## Crystals of space group Pm that contain carbon and their density and lattice parameter b

The table below lists density and lattice parameter b for 12 crystals of space group Pm that contain carbon. All values were calculated with LDA in CP2K.

| crystal | density (g/cm³) | b (Å) |
|---|---|---|
| ScNi6Te2C2 | 7.42 | 3.568 |
| ScNi6TeC2S | 6.92 | 3.565 |
| ScNi6C2S2 | 6.02 | 3.490 |
| Ge12SnC3 | 5.89 | 3.697 |
| Si6GeSn2PbC6 | 5.51 | 3.182 |
| Si5Ge8Sn6C | 5.20 | 4.024 |
| ZnHgSi2B4C2 | 5.14 | 2.869 |
| Si3Ge2SnC2 | 5.13 | 3.100 |
| Si7PbC8 | 4.79 | 3.118 |
| Si3Ge2CN8 | 4.18 | 2.881 |
| Si7SnC8 | 4.00 | 3.106 |
| Si3GeC2N8 | 3.85 | 2.771 |

- Crystals with a larger lattice parameter b mostly have a higher density as well. It is a tendency, not a strict rule.
- Compare Si5Ge8Sn6C with ScNi6TeC2S. Si5Ge8Sn6C has the larger lattice parameter b of the two, 4.024 Å against 3.565 Å. Its density is still lower, 5.20 g/cm³ against 6.92 g/cm³.
- Si7SnC8 and ZnHgSi2B4C2 form a further exception. Si7SnC8 has 3.106 Å for its lattice parameter b and ZnHgSi2B4C2 has 2.869 Å, so the lattice parameter b of Si7SnC8 is larger. Even so, Si7SnC8 has a density of 4.00 g/cm³, which is lower than the 5.14 g/cm³ of ZnHgSi2B4C2.
- Si5Ge8Sn6C comes out with the largest lattice parameter b, 4.024 Å. At the other end is Si3GeC2N8, with 2.771 Å.
- The mean lattice parameter b is 3.131 Å for the 8 crystals that contain silicon. It is 3.580 Å for all others.